This table lists c-axis phonon-limited resistivity at 300 K and formation energy for 7 crystals of space group P6_3/mmc. All values were calculated with r2SCAN in the unnamed plane-wave code.

| crystal | c-axis phonon-limited resistivity at 300 K (μΩ cm) | formation energy (eV/atom) |
|---|---|---|
| Hf2InC | 45.0 | -0.847 |
| Ti2Al | 41.0 | -0.353 |
| OsB2 | 28.7 | -0.219 |
| AlCu3 | 3.4 | -0.200 |
| Ti3InN2 | 79.9 | -1.452 |
| ZrAlNi2 | 29.1 | -0.643 |
| Ag3Pt | 2.4 | -0.005 |

Crystals with a higher formation energy mostly have a lower c-axis phonon-limited resistivity at 300 K. Ti2Al and ZrAlNi2 are one exception to this. The formation energy of Ti2Al is higher (-0.353 eV/atom against -0.643 eV/atom). Its c-axis phonon-limited resistivity at 300 K is higher (41.0 μΩ cm against 29.1 μΩ cm). The formation energy ranges from -1.452 eV/atom for Ti3InN2 to -0.005 eV/atom for Ag3Pt.